The table below lists the maximum gap near the Fermi level and distance to the site's neighbours of 19 point defects in crystals that contain indium, as calculated with PBEsol in the unnamed plane-wave code.

```
crystal       crystal structure                             defect  max. gap near the Fermi level (eV)  mean distance to neighbours (Å)
Ga3InO6                      Cm                           11.1% Si                                 1.6                            1.838
Al5In3N8                     Pm         Ti-doped, cell of 32 atoms                                 1.6                            1.962
InCuO2                     R-3m                            6.25% S                                 0.4                            1.987
InCuSiSe4                   I-4          B-doped, cell of 35 atoms                                 1.1                            2.069
ScAl2InN4                   I-4         Sn-doped, cell of 32 atoms                                 2.0                            2.134
Sc2Al2InN5                  R3m         Pb-doped, cell of 40 atoms                                 0.5                            2.316
AlGaIn2As2P2                 Cm         Zn-doped, cell of 32 atoms                                 0.6                            2.392
GaIn6P7                     R3m                           5.56% Ge                                 0.2                            2.403
In4CdP4S                    R3m         Al-doped, cell of 40 atoms                                 0.6                            2.403
Sc5InN6                    C2/m          S-doped, cell of 24 atoms                                 0.6                            2.430
AlGa2In2P5                   Cm         Se-doped, cell of 30 atoms                                 1.2                            2.555
Li2In2SeS3                   C2                             25% Sn                                 1.2                            2.610
AlIn4As2P3                  R3m          S-doped, cell of 30 atoms                                 0.2                            2.628
Mg2InCuS4                 I-42m         Cl-doped, cell of 32 atoms                                 0.7                            2.660
InAg2BSe4                   I-4         Tl-doped, cell of 32 atoms                                 0.3                            2.685
In2Se3                     P6_1         Cd-doped, cell of 30 atoms                                 0.9                            2.748
In2TeSe                       –  Br-doped, sheet, cell of 36 atoms                                 1.2                            2.826
InP                 zinc blende         Sr-doped, cell of 32 atoms                                 0.6                            2.850
LiInTe2                   I-42d         Na-doped, cell of 32 atoms                                 1.4                            2.950
```

Although Li2In2SeS3 with 25% Sn and S-doped AlIn4As2P3 are almost alike in distance to the site's neighbours (2.610 Å against 2.628 Å), they are clearly apart in maximum gap near the Fermi level, with 1.2 eV and 0.2 eV. Ordering the crystals by distance to the site's neighbours does not bring any evident order to their maximum gap near the Fermi level. Among the crystals listed, 6 contain phosphorus. Their maximum gap near the Fermi level averages 0.6 eV, compared with 1.0 eV for the others.